# Computed effective electron mass and effective hole mass: crystals of space group P3m1

The effective electron mass and effective hole mass shown here for 11 crystals of space group P3m1 are calculated values. GPAW 26.7.0 was used, with GLLB-SC as the method. Prior to these calculations, the structures were relaxed with PBEsol. The mean atomic mass column is obtained from the formula alone, not from the calculations.

| crystal | electron mass (mₑ) | mean atomic mass (u) | hole mass (mₑ) |
|---|---|---|---|
| Ca4SbAsSe | 0.734 | 62 | 3.436 |
| Be3CdSeS3 | 0.449 | 39 | 0.774 |
| Ge2SnTe2Se | 0.365 | 100 | 0.334 |
| Al2GaP3 | 0.348 | 36 | 0.326 |
| B3SbAsP | 0.312 | 43 | 0.275 |
| Ga3AlN4 | 0.244 | 37 | 0.678 |
| Cd6SeS5 | 0.159 | 76 | 0.476 |
| AlGaIn2N4 | 0.137 | 48 | 0.451 |
| Al2GaAs3 | 0.103 | 58 | 0.211 |
| SiPbC2 | 0.101 | 65 | 0.228 |
| Al2GaSb3 | 0.070 | 81 | 0.142 |

- Among the listed crystals, the effective hole mass is largest for Ca4SbAsSe, at 3.436 mₑ, and smallest for Al2GaSb3, at 0.142 mₑ.
- Crystals with a larger effective electron mass tend to have a larger effective hole mass as well.
- An exception is found for Ge2SnTe2Se and Ga3AlN4: the effective electron mass of Ge2SnTe2Se is larger (0.365 mₑ against 0.244 mₑ), yet its effective hole mass is smaller (0.334 mₑ against 0.678 mₑ).
- Down the group, the effective hole mass is found to decrease at each step (Al2GaP3 0.326 mₑ, Al2GaAs3 0.211 mₑ, Al2GaSb3 0.142 mₑ).
- Averaged over the 4 crystals that contain selenium, the effective hole mass is 1.255 mₑ. For the remaining crystals, the average is 0.330 mₑ.